Computed band gaps for a set of crystals that contain tellurium

Listed below are 12 crystals that contain tellurium with their band gaps, calculated in PySCF at the HSE06 level. The geometries had been relaxed with PBEsol before the present calculations. The mean atomic mass requires no calculation. It is fixed by the formula.

```
crystal	band gap (eV)	mean atomic mass (u)
Pb4TeSeS2 (C2/m)	0.8	137.4
Zn2Pb2Te3S (Pm)	0.8	120.0
B2Te5 (I4/m)	1.1	94.2
SbTeSe (C2/m)	0.8	109.4
HgTe (P3_221)	0.7	164.1
HgTe (wurtzite)	0.0	164.1
CaTe (rock salt)	2.3	83.8
ZnHg3Te4 (P-43m)	0.4	147.2
Zn2TeSe (P-4m2)	1.7	84.3
AlCuTe2 (I-42d)	2.0	86.4
HgTe (P3_121)	0.7	164.1
Pb4TeSeS2 (Pm)	0.5	137.4
```

- The band gap is largest for CaTe, at 2.3 eV, and smallest for HgTe (wurtzite), at 0.0 eV.
- As a tendency, the crystals with the larger band gaps have the lower mean atomic masses.
- The tendency does not hold for HgTe (P3_221) compared with ZnHg3Te4. Although the band gap of HgTe (P3_221) is larger, at 0.7 eV against 0.4 eV, its mean atomic mass of 164.1 u is higher than the 147.2 u of ZnHg3Te4.
- The mean band gap is 0.4 eV among the 4 crystals that contain mercury and 1.2 eV among the others.